**Calculated shear modulus, Debye temperature, formation energy and elastic constant C44 of crystals that contain aluminium**

Each of the 6 crystals that contain aluminium below appears with its shear modulus, Debye temperature, formation energy and elastic constant C44. The values come from calculations with PBEsol in VASP.

```
crystal	structure	shear modulus (GPa)	elastic Debye temperature (K)	formation energy (eV/atom)	C44 (GPa)
AlGa3O6	R3	106.2	670.5	-2.2508	91
TiTaAlW	F-43m	58.4	300.9	-0.1293	92
Al2Ni	antifluorite	55.3	491.4	-0.4417	53
Sc2AlCo	P4/mmm	48.6	433.5	-0.4233	69
Al4Ga2As5P	P3m1	40.6	372.9	-0.4028	33
AlGa4Sb2As3	R3m	33.8	290.5	-0.2035	31
```

A higher formation energy usually goes with a lower Debye temperature, although the trend is not strict. TiTaAlW and AlGa4Sb2As3 run against this trend: TiTaAlW has the higher formation energy (-0.1293 eV/atom against -0.2035 eV/atom), yet its Debye temperature is higher, 300.9 K against 290.5 K.